### A worked example: elastic constant C33, longitudinal speed of sound and band gap in crystals of space group P6_3mc

Each row of the table is one of 13 crystals of space group P6_3mc, and the columns give the elastic constant C33, longitudinal speed of sound and band gap. These values were obtained by calculation with PBE in VASP.

```
crystal   C33 (GPa)  longitudinal speed of sound (km/s)  band gap (eV)
K6ZnTe4        19.4                                 2.9          1.616
MgCd2Te3       60.1                                 3.2          1.017
BaIn2SbP       68.9                                 3.6          0.449
MgCd2Se3       73.0                                 3.7          1.002
SrIn2SbP       73.6                                 3.8          0.237
CaIn2SbP       73.8                                 3.9          0.000
LiRuN          84.7                                 5.2          0.288
MgCd2S3        86.0                                 4.5          1.594
Ga2InSb3       89.3                                 3.7          0.000
Ga2InP3       155.8                                 5.4          0.800
ScGa2N3       264.0                                 7.0          2.083
Ga2InN3       309.6                                 6.4          0.453
WSiC2         456.6                                 6.5          0.000
```

A crystal with a higher elastic constant C33 will, more often than not, also have a higher longitudinal speed of sound. Ga2InSb3 and CaIn2SbP run against this tendency. Ga2InSb3 has the higher elastic constant C33 of the two (89.3 GPa and 73.8 GPa), while its longitudinal speed of sound is lower (3.7 km/s and 3.9 km/s).